Below: band gaps for 11 crystals of space group Pm, as calculated with LDA in CP2K. The crystal structures had been relaxed with PBE+D3(BJ) before these calculations. Mean atomic mass was not a result of the runs. It was worked out from each formula.

| crystal | mean atomic mass (u) | band gap (eV) |
|---|---|---|
| Mo4Te6SeS | 105.0 | 0.000 |
| ZrTiS6 | 41.4 | 0.443 |
| TiSnSe3S | 72.6 | 0.000 |
| CdSnO2 | 65.8 | 0.000 |
| InBi2SbTe4S2 | 122.9 | 0.295 |
| Al3B5N8 | 15.4 | 2.323 |
| SbAs7S12 | 51.5 | 0.765 |
| As4Se2S2Br3Cl | 66.4 | 1.046 |
| BiSb3Te6 | 134.0 | 0.000 |
| Sn2SeS3 | 68.8 | 0.547 |
| MgSnO2 | 43.8 | 1.283 |

The mean atomic mass of CdSnO2 (65.8 u) was close to that of As4Se2S2Br3Cl (66.4 u). Their band gap still differed clearly, at 0.000 eV against 1.046 eV. In most cases, a crystal with a higher mean atomic mass showed a smaller band gap.

One case ran the other way: As4Se2S2Br3Cl, with the higher mean atomic mass (66.4 u against 41.4 u for ZrTiS6), had a band gap of 1.046 eV, larger than the 0.443 eV of ZrTiS6. Averaged over the 3 crystals that contain tellurium, the band gap was 0.098 eV, against 0.801 eV for the rest.